### Calculated work function, mean nearest-neighbour distance and density of states near the Fermi level of films that contain silicon

What follows is a table of work function, mean nearest-neighbour distance and density of states near the Fermi level for 11 films that contain silicon, computed with CP2K at the PBE level.

```
crystal           crystal structure                     film  work function (eV)  mean nearest-neighbour distance (Å)  DOS within 0.2 eV of the Fermi level (states/eV per atom)
TiSi2(001)                     Fddd                   12.8 Å               3.654                                 2.52                                                        0.6
LuSi2(11-20)                 P6/mmm                    6.1 Å               4.111                                 2.56                                                        0.4
BaSi(001)                         –  10 Å, Ba at the surface               2.442                                 2.88                                                        0.7
NiPtSiGe(110)                  P4mm                    4.7 Å               4.723                                 2.45                                                        0.3
HfSi(010)                      Pnma                    7.5 Å               3.708                                 2.54                                                        0.5
Ti2Si2GeC(010)                    –    9 Å, C at the surface               3.245                                 2.04                                                        0.5
WMoSi2As2(100)                    –   8 Å, As at the surface               4.839                                 2.63                                                        0.7
WSi2(100)                    I4/mmm                    4.8 Å               4.947                                 2.49                                                        0.5
SiSn2C(11-20)                  P3m1                    5.9 Å               4.705                                 2.30                                                        0.6
TiNi4Si2Ge(001)                   –  12 Å, Ti at the surface               3.857                                 2.32                                                        0.7
Ta2W5Si5Ge3(110)                  –  12 Å, Ta at the surface               4.611                                 2.58                                                        0.5
```

The mean nearest-neighbour distance ranges from 2.04 Å for Ti2Si2GeC(010) up to 2.88 Å for BaSi(001). There is no evident connection between the mean nearest-neighbour distance and the density of states near the Fermi level of the crystals listed here.